The table lists the calculated outward shift of the neighbours and maximum shift of a host atom of 7 point defects in crystals that contain niobium, obtained with SevenNet-l3i5+D3(BJ) in SevenNet 0.13.0.

```
crystal          crystal structure                                             defect  mean outward shift of neighbours (Å)  max. shift of a host atom (Å)
Lu2TaNbO8                       P2         Lu vacancy (site 2 of 2), cell of 23 atoms                                 0.178                            0.5
Ba3Sr2Ta2Nb2O15               P3m1          O vacancy (site 1 of 5), cell of 23 atoms                                 0.209                            0.3
Lu2NbVO8                       I-4         Lu vacancy (site 1 of 2), cell of 23 atoms                                 0.127                            0.3
Li2NbCo3O8                    R-3m                       Co vacancy, cell of 27 atoms                                 0.151                            0.2
Ta3NbO10                        P1         O vacancy (site 8 of 10), cell of 27 atoms                                 0.100                            0.2
Ta3NbN4                       Cmm2  Nb-on-Ta antisite (site 1 of 2), cell of 32 atoms                                 0.019                            0.0
K2TaNbO6                    P4/mmm                Nb-on-Ta antisite, cell of 40 atoms                                 0.009                            0.0
```

The crystals with a larger outward shift of the neighbours mostly also have a larger maximum shift of a host atom. One exception is the O vacancy in Ba3Sr2Ta2Nb2O15, whose outward shift of the neighbours (0.209 Å) is larger than that of the Lu vacancy in Lu2TaNbO8 (0.178 Å) while its maximum shift of a host atom (0.3 Å) is smaller than that of the Lu vacancy in Lu2TaNbO8 (0.5 Å). Among these crystals, the O vacancy in Ba3Sr2Ta2Nb2O15 has the largest outward shift of the neighbours, at 0.209 Å, and the Nb-on-Ta antisite in K2TaNbO6 the smallest outward shift of the neighbours, at 0.009 Å.